Results for crystals of two elements: volume per atom and density

This table collects calculated volume per atom and density for 15 crystals of two elements. The calculations used PBEsol+D3(BJ) and were carried out in VASP. The mean atomic mass is not a calculated result but follows directly from the formula.

| crystal | structure | volume per atom (Å³) | density (g/cm³) | mean atomic mass (u) |
|---|---|---|---|---|
| HfH3 | I4/mmm | 6.6 | 11.4 | 45.38 |
| YTl | CsCl type | 24.9 | 9.8 | 146.64 |
| HfTe2 | CdI2 type | 26.4 | 9.1 | 144.56 |
| NbAs | I4_1md | 16.6 | 8.4 | 83.91 |
| Ni2Si | P6_3/mmc | 10.3 | 7.8 | 48.49 |
| MoSe2 | P6_3/mmc | 18.6 | 7.5 | 84.63 |
| CuI | P4/nmm | 23.2 | 6.8 | 95.22 |
| Li3Au | Fm-3m | 13.8 | 6.5 | 54.45 |
| CdS | rock salt | 19.1 | 6.3 | 72.23 |
| CoO | zinc blende | 10.1 | 6.1 | 37.47 |
| ScNb | WC type | 18.9 | 6.0 | 68.93 |
| VS2 | CdI2 type | 14.8 | 4.3 | 38.35 |
| Al2O3 | P-6m2 | 10.1 | 3.4 | 20.39 |
| MgS | zinc blende | 21.9 | 2.1 | 28.18 |
| MgH2 | fluorite | 8.5 | 1.7 | 8.77 |

The largest and smallest values of volume per atom are found for HfTe2 (26.4 Å³) and HfH3 (6.6 Å³) respectively. The mean atomic mass mostly increases along with the volume per atom, with some exceptions. Compare MgS and Li3Au: the volume per atom is 21.9 Å³ for MgS and 13.8 Å³ for Li3Au, so MgS has the larger volume per atom. Its mean atomic mass is nevertheless lower, at 28.18 u against 54.45 u.